Minimum direct gap, electron affinity and ionisation energy of films that contain silicon

So what we're looking at is minimum direct gap, electron affinity and ionisation energy for 12 films that contain silicon, all calculated with PBE+D3(BJ) in GPAW. One thing to keep in mind: the structures were relaxed beforehand with a different method, PBEsol.

| crystal | crystal structure | film | minimum direct gap (eV) | electron affinity (eV) | ionisation energy (eV) |
|---|---|---|---|---|---|
| SiCO4(110) | C222_1 | 13.3 Å | 2.87 | 5.273 | 8.142 |
| Si2GeN4(010) | P2_1/m | 7.4 Å | 1.09 | 4.722 | 5.816 |
| SiGeO4(001) | P2_1/c | 9.4 Å | 2.49 | 4.460 | 6.947 |
| SiO2(001) | P4_12_12 | 8.8 Å | 3.73 | 4.350 | 8.049 |
| Si2SeO3(0001) | – | 7 Å, Se at the surface | 2.40 | 4.034 | 6.437 |
| SnGeSiC(11-20) | P3m1 | 3.7 Å | 0.79 | 3.937 | 4.699 |
| Si15Sb2N18(0001) | – | 7 Å, Sb at the surface | 1.57 | 3.691 | 5.221 |
| Si3N4(0001) | P6_3/m | 5.8 Å | 2.34 | 3.624 | 5.961 |
| Mg2Si(110) | antifluorite | 4.5 Å | 0.52 | 3.218 | 3.739 |
| MgSiO3(100) | C2/m | 20.7 Å | 3.40 | 3.155 | 6.526 |
| SiGe2Sn(11-20) | R3m | 4.1 Å, H-capped | 2.10 | 2.882 | 4.863 |
| MgSiN2(110) | I-42d | 9.8 Å | 2.85 | 2.646 | 5.310 |

- Among these crystals, SiO2(001) has the largest minimum direct gap, 3.73 eV, while Mg2Si(110) has the smallest, 0.52 eV.
- There's a tendency here. Where the minimum direct gap is larger, the ionisation energy is usually higher as well.
- If you compare SiGe2Sn(11-20) with Si2GeN4(010), it goes against the trend. SiGe2Sn(11-20) has the larger minimum direct gap (2.10 eV against 1.09 eV), and still its ionisation energy (4.863 eV) is lower than that of Si2GeN4(010) (5.816 eV).
- Averaged over the 5 crystals that contain oxygen, the minimum direct gap is 2.98 eV, while the others come to 1.61 eV.